# Volume per atom, Fermi velocity, density of states near the Fermi level and formation energy of crystals of space group P4/mmm

The table lists volume per atom, Fermi velocity, density of states near the Fermi level and formation energy for 8 crystals of space group P4/mmm. All values were calculated with PBEsol in GPAW 26.7.0.

| crystal | volume per atom (Å³) | mean Fermi velocity (×10⁵ m/s) | DOS within 0.2 eV of the Fermi level (states/eV per atom) | formation energy (eV/atom) |
|---|---|---|---|---|
| ZnHgSeS | 19.576 | 6.6 | 0.290 | -0.24 |
| TiCu2Pd | 13.460 | 1.8 | 1.455 | -0.13 |
| HfTaMo2 | 17.015 | 4.8 | 1.157 | -0.08 |
| BaMnPd2 | 20.081 | 4.6 | 0.484 | -0.07 |
| NbW3 | 16.036 | 8.0 | 0.379 | -0.06 |
| FeCo2Ni | 10.685 | 3.0 | 0.915 | -0.02 |
| Ta2CoCu | 14.168 | 3.4 | 1.050 | 0.00 |
| Ta2CuW | 15.704 | 3.2 | 0.865 | 0.04 |

On the whole, density of states near the Fermi level runs against Fermi velocity: where the Fermi velocity is higher, the density of states near the Fermi level tends to be lower. The trend does not hold for HfTaMo2 and Ta2CuW. Although the Fermi velocity of HfTaMo2 is higher (4.8 ×10⁵ m/s versus 3.2 ×10⁵ m/s), its density of states near the Fermi level is higher (1.157 states/eV per atom versus 0.865 states/eV per atom). A mean density of states near the Fermi level of 1.123 states/eV per atom holds for the 3 crystals that contain copper, against 0.645 states/eV per atom for the rest. TiCu2Pd and ZnHgSeS mark the two ends of the range in density of states near the Fermi level, with 1.455 states/eV per atom and 0.290 states/eV per atom.